# Minimum direct gaps of crystals of space group Amm2

For 15 crystals of space group Amm2 we calculated the minimum direct gaps with rSCAN in Quantum ESPRESSO 7.5, and the table collects those values. Before these calculations, the crystal structures had already been relaxed with r2SCAN. The mean atomic mass is set by the formula alone, and the calculations don't enter into it.

| crystal | minimum direct gap (eV) | mean atomic mass (u) |
|---|---|---|
| Zn3CdO4 | 0.742 | 46.57 |
| CaZn3O4 | 1.664 | 37.53 |
| MgZn3O4 | 1.808 | 35.56 |
| Na3Ta2NbB2O12 | 2.675 | 36.87 |
| K3Ta2NbB2O12 | 2.786 | 39.29 |
| BaCaTi2O6 | 2.893 | 36.91 |
| BaTiO3 | 3.203 | 46.64 |
| Sr2HfTiO6 | 3.282 | 49.76 |
| KNbO3 | 3.375 | 36.00 |
| Sr3ZrHfTiO9 | 3.418 | 48.30 |
| NaNbO3 | 3.518 | 32.78 |
| RbNbO3 | 3.629 | 45.27 |
| LiNbO3 | 3.865 | 29.57 |
| CsNbO3 | 4.729 | 54.76 |
| Zr3HfO8 | 4.761 | 48.35 |

For minimum direct gap, the two ends are Zr3HfO8 at 4.761 eV and Zn3CdO4 at 0.742 eV. Knowing the mean atomic mass of a crystal in this table doesn't really tell you much about its minimum direct gap. Now follow one series down a group of the periodic table: LiNbO3 3.865 eV, NaNbO3 3.518 eV, KNbO3 3.375 eV, RbNbO3 3.629 eV, CsNbO3 4.729 eV. Here the minimum direct gap doesn't move in one direction all the way. If you look at Zn3CdO4 and BaTiO3, the mean atomic mass is close, 46.57 u versus 46.64 u, but the minimum direct gap is 0.742 eV versus 3.203 eV, which is a clear difference. For the minimum direct gap, the 3 crystals that contain zinc give a mean of 1.405 eV, and all the others a mean of 3.511 eV.